The volume per atom and degree of spin polarisation near the Fermi level of crystals of four elements

The following data cover 15 crystals of four elements. Their volume per atom and degree of spin polarisation near the Fermi level were calculated with PBEsol, using the unnamed plane-wave code. The mean atomic mass requires no calculation, being determined by the formula.

```
crystal,structure,volume per atom (Å³),degree of spin polarisation (%),mean atomic mass (u)
Mn3PtRu2Sb3,P3m1,18.3,0.10,103.03
AlCoNiIr,Pmmm,12.0,25.94,84.21
Fe2Ni4PdPt,Pmmm,11.9,58.37,81.00
CrW2MoN4,Cm,9.6,16.16,71.46
Zr3Co3SiGe2,P-6,14.8,5.47,69.31
La2Co2Se2O3,I4/mmm,16.0,26.66,66.85
FeCu3Se2S2,Cmm2,19.1,95.71,58.57
Hf2Ti2CrN5,Imm2,10.1,0.93,57.47
ZrTiCoSi2,I-4m2,15.0,31.86,50.84
SrMn2BiO6,I4mm,11.4,92.28,50.25
Cd2MoSiO6,Fm-3m,10.5,67.76,44.48
KCrSbO3,Imm2,14.6,12.52,43.48
RbAlCuN2,P-4m2,16.5,26.79,40.80
MnRhB2P2,Pm,11.0,16.02,40.24
Ti3CrMoN5,I4mm,9.3,6.26,36.16
```

The highest degree of spin polarisation near the Fermi level in the table belongs to FeCu3Se2S2, at 95.71 %, and the lowest to Mn3PtRu2Sb3, at 0.10 %. There is no evident connection here between volume per atom and degree of spin polarisation near the Fermi level. Taking the 4 crystals that contain chromium separately gives a mean degree of spin polarisation near the Fermi level of 8.97 %, while the remaining crystals average 40.63 %. The calculations do not indicate whether all the crystals can be prepared, and some have so far existed only on paper.